For 9 crystals that contain tantalum, the maximum zone-centre phonon frequency without LO shift and density were calculated with MACE-MPA-0, using MACE 0.3.16, and are summarised in the table.

```
crystal	structure	max. phonon at Γ, no LO shift (cm⁻¹)	density (g/cm³)
TaNb2P3	Immm	330.64	8.41
HfTaGe2O8	C222	782.94	6.91
LiTaO3	R-3c	898.55	7.15
Ti2Ta2AlRu5	Amm2	312.94	11.05
TaAlCu	Imma	438.21	10.40
CaHfTa2O8	P2	813.38	7.70
Ta3Cu2	P-3m1	190.40	13.45
TaPb2BiO6	R-3	695.01	9.57
ZrTa2SiO8	P-4m2	655.96	7.87
```

Crystals with a higher maximum zone-centre phonon frequency without LO shift tend to have a lower density, though not without exceptions. An exception is seen for LiTaO3 and HfTaGe2O8: LiTaO3 has the higher maximum zone-centre phonon frequency without LO shift of the two (898.55 cm⁻¹ against 782.94 cm⁻¹), yet its density is higher (7.15 g/cm³ against 6.91 g/cm³).